Maximum shift of a host atom and outward shift of the neighbours of silicon vacancies in crystals that contain carbon: calculated values

The following table covers 13 silicon vacancies in crystals that contain carbon. The maximum shift of a host atom and outward shift of the neighbours given there were calculated in UPET 0.3.1 with PET-OMat-S.

| crystal | crystal structure | defect | max. shift of a host atom (Å) | mean outward shift of neighbours (Å) |
|---|---|---|---|---|
| WMoSiC | P3m1 | Si vacancy, cell of 35 atoms | 0.086 | −0.01 |
| Zr2SiC | Pmc2_1 | Si vacancy, cell of 31 atoms | 0.175 | 0.13 |
| SiC | R3m | Si vacancy, −1% biaxial strain in the (111) plane, cell of 53 atoms | 0.179 | 0.15 |
| Si4SnC5 | P3m1 | Si vacancy (site 1 of 4), cell of 29 atoms | 0.387 | 0.33 |
| Si7C | P-43m | Si vacancy (next to 1 C), cell of 31 atoms | 0.405 | 0.40 |
| Si5C | P-6m2 | Si vacancy (site 4 of 5), cell of 35 atoms | 0.456 | −0.41 |
| Si8Ge7C | C2 | Si vacancy (site 3 of 4), cell of 31 atoms | 0.476 | 0.46 |
| Ti3MoSi2C6 | C2 | Si vacancy, cell of 35 atoms | 0.518 | 0.45 |
| Si2GeC | Pmm2 | Si vacancy (next to 2 C), cell of 31 atoms | 0.549 | 0.29 |
| Si7Ge4C | Cm | Si vacancy (site 3 of 7), cell of 35 atoms | 0.651 | 0.16 |
| Hf2MoSiC4 | P3m1 | Si vacancy, cell of 31 atoms | 1.444 | 0.74 |
| Si5Ge2C3 | Imm2 | Si vacancy (site 2 of 3), cell of 29 atoms | 1.974 | 0.06 |
| Si2PbC3 | P3m1 | Si vacancy (site 1 of 4), cell of 35 atoms | 2.171 | −0.80 |

Of the crystals in the table, the Si vacancy in Hf2MoSiC4 has the largest outward shift of the neighbours, at 0.74 Å, and the Si vacancy in Si2PbC3 has the smallest outward shift of the neighbours, at −0.80 Å. The outward shift of the neighbours does not follow the maximum shift of a host atom in any clear way here.